### Calculated distance to the site's neighbours and change in volume per atom of point defects in crystals that contain titanium

The table below lists the calculated distance to the site's neighbours and change in volume per atom of 13 point defects in crystals that contain titanium. All values were obtained with MACE-MPA-0 in MACE.

| crystal | crystal structure | defect | mean distance to neighbours (Å) | change in volume (%) |
|---|---|---|---|---|
| KLaTi2O6 | Pmm2 | H-doped, cell of 40 atoms | 2.0406 | −0.337 |
| HfTiSn2S8 | C2/m | 12.5% N | 2.1363 | −5.705 |
| TiNb3Mo2C3 | P3m1 | 16.7% N | 2.1500 | −0.259 |
| ZrTiN2 | P-6m2 | 11.1% Hf | 2.2067 | 1.257 |
| HfTiC2 | P4/mmm | W-doped, cell of 32 atoms | 2.2378 | −0.325 |
| TiAl2Co2 | I4mm | 25% Ge | 2.4665 | −0.116 |
| TiNiSi | Pnma | Al-doped, cell of 24 atoms | 2.5453 | 0.909 |
| HfTiSi2 | P2_1/m | Nb-doped, cell of 32 atoms | 2.6853 | −0.743 |
| TiAl3CuPt | Amm2 | 16.7% Zn | 2.7718 | 0.398 |
| TiNbGe4 | F222 | 16.7% Ta | 2.8129 | −0.039 |
| ZrTiSi4 | Amm2 | Sb-doped, cell of 30 atoms | 2.8450 | 2.070 |
| Ti3Ir | Pm-3n | 25% Cd | 2.8719 | 3.356 |
| Ti3Al11W2 | P4mm | 9.09% Sn | 2.8870 | 2.702 |

Among these crystals, Ti3Ir with 25% Cd has the largest change in volume per atom (3.356 %), while HfTiSn2S8 with 12.5% N has the smallest (−5.705 %). When the crystals are compared pairwise, the one with the larger distance to the site's neighbours mostly has the larger change in volume per atom too. Not every pair follows the rule. For Nb-doped HfTiSi2 the distance to the site's neighbours is 2.6853 Å and for ZrTiN2 with 11.1% Hf it is 2.2067 Å, yet the change in volume per atom of Nb-doped HfTiSi2 (−0.743 %) is smaller than that of ZrTiN2 with 11.1% Hf (1.257 %).